The table below gives the maximum gap near the Fermi level, outward shift of the neighbours and maximum shift of a host atom of 8 carbon vacancies in crystals that contain carbon, all calculated with PBE in VASP.

```
crystal   crystal structure                                                                               defect  max. gap near the Fermi level (eV)  mean outward shift of neighbours (Å)  max. shift of a host atom (Å)
ZrSiC2                 P3m1                                  C vacancy (next to 1 Si and 3 Zr), cell of 31 atoms                               0.537                                -0.087                          0.142
SiC                  P6_3mc                                            C vacancy (site 2 of 3), cell of 47 atoms                               0.681                                 0.013                          0.090
MgPbC2N4               C2/m                                                          C vacancy, cell of 31 atoms                               0.989                                -0.663                          0.791
SiC2                   P3m1  C vacancy (site 1 of 4), −1.2% biaxial strain in the (0001) plane, cell of 23 atoms                               0.345                                 0.214                          0.333
HfSiC2                  R3m                                  C vacancy (next to 3 Hf and 1 Si), cell of 27 atoms                               0.411                                -0.016                          0.216
SiC7                  P-42m     C vacancy (site 2 of 3), −1% biaxial strain in the (001) plane, cell of 31 atoms                               0.997                                 0.037                          0.248
BC2N                   Pmm2                                    C vacancy (next to 2 B and 2 C), cell of 31 atoms                               0.540                                 0.029                          0.116
Si2SnC3                P3m1                                            C vacancy (site 4 of 6), cell of 35 atoms                               0.363                                 0.001                          0.247
```

Of all the crystals here, the C vacancy in SiC7 has the largest maximum gap near the Fermi level (0.997 eV) and the C vacancy in SiC2 the smallest (0.345 eV). I can't see any clear relation between outward shift of the neighbours and maximum gap near the Fermi level in this table.